### Computed effective electron mass, effective hole mass and band gap of crystals that contain tellurium

For 6 crystals that contain tellurium, the effective electron mass, effective hole mass and band gap given below were calculated with PBEsol+D3(BJ) using GPAW 26.7.0. The geometries come from an earlier relaxation with PBE. Only the mean atomic mass is taken from the formula. The other values are calculated.

```
crystal             mean atomic mass (u)  electron mass (mₑ)  hole mass (mₑ)  band gap (eV)
Cd8TeSe3S4 (P3m1)                  87.00               0.065            0.18           0.39
Ga4Ag4TeSeS6 (P1)                  69.33               0.096            0.26           0.57
In2TeSe (Pmn2_1)                  109.05               0.187            0.53           0.59
Zn4TeSe3 (P-43m)                   78.25               0.075            0.18           0.84
Mg3Cd3Te5Se (P3m1)                 93.93               0.108            0.28           1.03
Mg2Zn2TeSe3 (Cm)                   67.99               0.135            0.32           1.31
```

The effective hole mass and the effective electron mass tend to rise together: a larger effective hole mass usually means a larger effective electron mass. Calculations with PBEsol+D3(BJ) tend to give band gaps below experiment.